Below are the surface energy and electron affinity for 9 films with (0001) faces. All values come from PBE calculations that I ran in GPAW 26.7.0.

```
crystal        crystal structure    film  surface energy (J/m²)  electron affinity (eV)
K2O(0001)                    P-3   4.5 Å                  0.006                   1.240
Y2O3(0001)                  R-3c   7.6 Å                  1.344                   1.354
LuF3(0001)                 P-3c1   6.8 Å                  0.449                   2.256
ScInO3(0001)                 R-3   4.8 Å                  1.105                   3.312
NaMo3S3(0001)             P6_3/m   4.4 Å                  0.951                   4.049
Cu3AgO2(0001)               R-3m   6.2 Å                  0.184                   4.461
ZnSnO3(0001)                 R-3  19.1 Å                  0.330                   5.279
GeO2(0001)                P3_221   7.7 Å                  0.773                   5.587
In2Se3(0001)                R-3c  12.6 Å                  0.058                   5.862
```

Knowing the surface energy of a crystal in this set tells me little about its electron affinity. The surface energy ranges from 0.006 J/m² for K2O(0001) to 1.344 J/m² for Y2O3(0001).